# Crystals that contain lutetium compared by elastic constant C44 and mean nearest-neighbour distance

This brief covers 8 crystals that contain lutetium. For each, it gives elastic constant C44 and mean nearest-neighbour distance. The values come from PBE calculations run in VASP.

| crystal | structure | C44 (GPa) | mean nearest-neighbour distance (Å) |
|---|---|---|---|
| Lu2AlGaO6 | R3 | 75.51 | 1.978 |
| GdLuO3 | P3m1 | 74.86 | 2.263 |
| LuBiO3 | P3m1 | 54.86 | 2.296 |
| LuInN2 | P4/mmm | 118.32 | 2.368 |
| Lu2HgS4 | spinel | 30.66 | 2.622 |
| LuY2Ni3Sb3 | P3m1 | 63.60 | 2.720 |
| LuSe | rock salt | 3.57 | 2.815 |
| LuGa3 | Cu3Au type | 38.12 | 2.983 |

The elastic constant C44 and the mean nearest-neighbour distance tend to move in opposite directions. Crystals with a higher elastic constant C44 mostly have a smaller mean nearest-neighbour distance. Compare LuInN2 with GdLuO3. The elastic constant C44 of LuInN2 is higher, at 118.32 GPa against 74.86 GPa. The mean nearest-neighbour distance of LuInN2 is larger, at 2.368 Å against 2.263 Å. This breaks the trend.